### Values of surface energy and mean nearest-neighbour distance in films that contain aluminium

We computed the surface energy and mean nearest-neighbour distance of 14 films that contain aluminium at the PET-OMat-S level in UPET, and the table gathers the values.

| crystal | crystal structure | film | surface energy (J/m²) | mean nearest-neighbour distance (Å) |
|---|---|---|---|---|
| AlN(10-10) | wurtzite | 13.5 Å | 2.168 | 1.8595 |
| TiAlNiRu(110) | P4mm | 8.7 Å | 1.895 | 2.5163 |
| Al3Ni2(11-20) | P-3m1 | 6.0 Å | 1.629 | 2.4151 |
| Al2Ru(10-10) | CdI2 type | 9.9 Å | 1.519 | 2.5231 |
| AlIn2N3(100) | Cmc2_1 | 10.2 Å | 1.452 | 1.9811 |
| Al2Ni(010) | P2_1/m | 4.2 Å | 1.390 | 2.4899 |
| TiAl3(111) | Cu3Au type | 6.8 Å | 1.080 | 2.7546 |
| GaAlP2(11-20) | R3m | 7.7 Å | 0.816 | 2.3524 |
| SrAl4(100) | I4/mmm | 11.0 Å | 0.746 | 2.8037 |
| AlInP2(11-20) | P3m1 | 6.0 Å | 0.650 | 2.4003 |
| Al3In(100) | I4/mmm | 4.2 Å | 0.570 | 2.9185 |
| Al3In3SbAs3P2(10-10) | P31m | 6.2 Å | 0.520 | 2.4605 |
| Al2PN(11-20) | R3m | 10.3 Å | 0.347 | 1.9983 |
| AlGaSe3(010) | Cc | 13.7 Å | 0.326 | 2.3858 |

The mean nearest-neighbour distance ranges from 1.8595 Å for AlN(10-10) to 2.9185 Å for Al3In(100). Comparing the mean nearest-neighbour distance with the surface energy, no clear trend emerges across these crystals. With a nearly equal mean nearest-neighbour distance (2.4899 Å versus 2.4605 Å), Al2Ni(010) and Al3In3SbAs3P2(10-10) still have a markedly different surface energy, 1.390 J/m² versus 0.520 J/m².